Point defects in crystals that contain germanium compared by maximum gap near the Fermi level and maximum atomic spin moment

For 7 point defects in crystals that contain germanium, maximum gap near the Fermi level and maximum atomic spin moment were calculated with BLYP, using SIESTA 5.4.2. The results are collected below. The calculations start from structures that had already been relaxed with r2SCAN.

| crystal | crystal structure | defect | max. gap near the Fermi level (eV) | max. spin moment of an atom (μB) |
|---|---|---|---|---|
| Ge3N4 | P31c | Ge vacancy (site 1 of 2), cell of 27 atoms | 1.0 | 1.03 |
| ZnGeN2 | Pna2_1 | Au-doped, cell of 32 atoms | 1.1 | 0.33 |
| MgGeN2 | Pna2_1 | B-doped, cell of 32 atoms | 2.8 | 0.36 |
| Mg2TiGeO6 | R3 | Mg vacancy (site 2 of 2), cell of 39 atoms | 3.2 | 0.34 |
| SiGeN2O | Cc | 16.7% Ga | 3.7 | 0.16 |
| ZrHfGe2O8 | I-4 | 12.5% Ga | 3.9 | 0.11 |
| La2MgGeO6 | R-3 | Al-doped, cell of 40 atoms | 4.3 | 0.06 |

No crystal in the table exceeds the maximum atomic spin moment of the Ge vacancy in Ge3N4, 1.03 μB, and none falls below that of Al-doped La2MgGeO6, 0.06 μB. For most crystals, the larger the maximum atomic spin moment, the smaller the maximum gap near the Fermi level. Compare B-doped MgGeN2 and Au-doped ZnGeN2. With 0.36 μB, the maximum atomic spin moment of B-doped MgGeN2 is larger than the 0.33 μB of Au-doped ZnGeN2, yet its maximum gap near the Fermi level, 2.8 eV, is larger than 1.1 eV. The mean maximum atomic spin moment is 0.17 μB among the 4 crystals that contain oxygen and 0.57 μB among the others.